The table covers 12 crystals with the bcc structure. Its columns give the Young's modulus, elastic constant C44 and lattice parameter a, as calculated with PET-OMat-S in UPET.

| crystal | Young's modulus (GPa) | C44 (GPa) | a (Å) |
|---|---|---|---|
| Na | 7.1 | 5.63 | 4.196 |
| W | 366.2 | 137.67 | 3.186 |
| Ta | 97.3 | 38.41 | 3.317 |
| V | 34.7 | 1.16 | 2.995 |
| K | 4.4 | 2.41 | 5.263 |
| Cr | 296.6 | 95.51 | 2.850 |
| Mo | 287.7 | 93.22 | 3.161 |
| Sr | 14.2 | 12.69 | 4.756 |
| Fe | 199.9 | 98.91 | 2.834 |
| Li | 10.3 | 9.79 | 3.429 |
| Sb | 47.4 | 18.63 | 3.792 |
| Tl | 10.3 | 2.95 | 3.975 |

W has the highest Young's modulus in the table (366.2 GPa). The lowest belongs to K (4.4 GPa). The table shows a tendency. The higher the Young's modulus, the higher the elastic constant C44, in most cases. Compare V and Na. The Young's modulus is 34.7 GPa for V and 7.1 GPa for Na. The elastic constant C44 is 1.16 GPa for V and 5.63 GPa for Na. So V has the higher Young's modulus but the lower elastic constant C44.